### Change in volume per atom, maximum gap near the Fermi level and distance to the site's neighbours of point defects in crystals that contain bismuth

The change in volume per atom, maximum gap near the Fermi level and distance to the site's neighbours of 10 point defects in crystals that contain bismuth were calculated with r2SCAN+D3(BJ). The program was the unnamed code. The results are in the table.

| crystal | crystal structure | defect | change in volume (%) | max. gap near the Fermi level (eV) | mean distance to neighbours (Å) |
|---|---|---|---|---|---|
| GaBiTeO6 | P312 | Zn-doped, cell of 54 atoms | -0.31 | 2.792 | 2.057 |
| AgBiP2Se6 | R-3 | Te-doped, cell of 40 atoms | 0.96 | 1.483 | 2.440 |
| BiI | P-1 | S-doped, cell of 32 atoms | -2.28 | 0.812 | 2.614 |
| InBi3Se6 | Cm | Ti-doped, cell of 30 atoms | -2.12 | 0.677 | 2.679 |
| BiTeF | P6_3mc | As-doped, cell of 24 atoms | -3.97 | 0.948 | 2.814 |
| Bi2Te2S | R-3m | 25% Si | -2.66 | 0.276 | 2.946 |
| Bi2Se3 | R-3m | Sb-doped, cell of 35 atoms | -0.44 | 0.391 | 2.998 |
| Bi2Te3 | R-3m | Ge-doped, cell of 35 atoms | -1.94 | 0.671 | 3.074 |
| Bi3SbTe6 | R3m | 11.1% Sn | -0.65 | 0.423 | 3.091 |
| Bi2SeO2 | I4/mmm | Sb-doped, cell of 25 atoms | 2.25 | 0.242 | 3.566 |

The maximum gap near the Fermi level and the distance to the site's neighbours mostly move in opposite ways. A crystal with a larger maximum gap near the Fermi level usually has a smaller distance to the site's neighbours. The trend fails for Ge-doped Bi2Te3 and Bi2Te2S with 25% Si. Their maximum gap near the Fermi level values are 0.671 eV and 0.276 eV. Their distance to the site's neighbours values are 3.074 Å and 2.946 Å. The distance to the site's neighbours of Ge-doped Bi2Te3 is larger, although its maximum gap near the Fermi level is larger. Of all the crystals, Zn-doped GaBiTeO6 has the largest maximum gap near the Fermi level. It is 2.792 eV. At the other end stands Sb-doped Bi2SeO2, with 0.242 eV.